**Crystals that contain phosphorus compared by effective electron mass, minimum direct gap and effective hole mass**

What this table holds is the effective electron mass, minimum direct gap and effective hole mass of 6 crystals that contain phosphorus. None of it is measured: every value comes from rev-vdW-DF2 calculations run in CP2K. Before any of this, the structures had been relaxed with a different method, PBE+D3(BJ).

| crystal | structure | electron mass (mₑ) | minimum direct gap (eV) | hole mass (mₑ) |
|---|---|---|---|---|
| AsPO4 | Pnma | 1.195 | 4.8 | 3.003 |
| Lu2PBrCl2 | P2/m | 0.824 | 1.9 | 2.219 |
| Al2PBrCl2 | P2/m | 0.542 | 1.9 | 1.229 |
| Pd3P2S8 | P-3m1 | 1.040 | 1.5 | 1.199 |
| AlB7P8 | P-6m2 | 0.381 | 0.7 | 0.463 |
| Zn2PI | R3m | 0.149 | 0.8 | 0.216 |

AsPO4 comes out with the largest minimum direct gap in the table, 4.8 eV, while AlB7P8 has the smallest, 0.7 eV. Looking across the table, a larger effective hole mass tends to come with a larger minimum direct gap. Compare AlB7P8 with Zn2PI. The effective hole mass is larger for AlB7P8 (0.463 mₑ against 0.216 mₑ), but the minimum direct gap of AlB7P8 is smaller (0.7 eV against 0.8 eV).